**Results for crystals that contain zinc: band gap, minimum optical phonon frequency, bulk modulus and mean nearest-neighbour distance**

Listed below are 6 crystals that contain zinc together with their band gap, minimum optical phonon frequency, bulk modulus and mean nearest-neighbour distance. Each value is the result of a PBE calculation performed in VASP 6.6.1.

| crystal | structure | band gap (eV) | min. optical phonon at Γ (cm⁻¹) | bulk modulus (GPa) | mean nearest-neighbour distance (Å) |
|---|---|---|---|---|---|
| Y2ZnRh | P4/mmm | 0.00 | 91 | 79 | 3.012 |
| MgZnCd2Se4 | I-4 | 1.12 | 50 | 48 | 2.554 |
| Zn2In2O5 | P6_3/mmc | 0.72 | 33 | 133 | 2.043 |
| Zn5Te3Se2 | R3m | 0.49 | 29 | 48 | 2.560 |
| Zn5HgTe4Se2 | P3m1 | 0.00 | 20 | 44 | 2.606 |
| Mg5ZnSe6 | Cmmm | 0.62 | −37 | 62 | 2.726 |

Across the table, the mean nearest-neighbour distance tends to decrease as the band gap increases, though not in every case. The tendency does not hold for MgZnCd2Se4 and Zn2In2O5: with 1.12 eV the band gap of MgZnCd2Se4 is larger than the 0.72 eV of Zn2In2O5, while the mean nearest-neighbour distance of MgZnCd2Se4, 2.554 Å, is larger than that of Zn2In2O5, 2.043 Å. Negative entries in the phonon frequency table represent imaginary frequencies. Their presence means the structure is not stable in the form considered.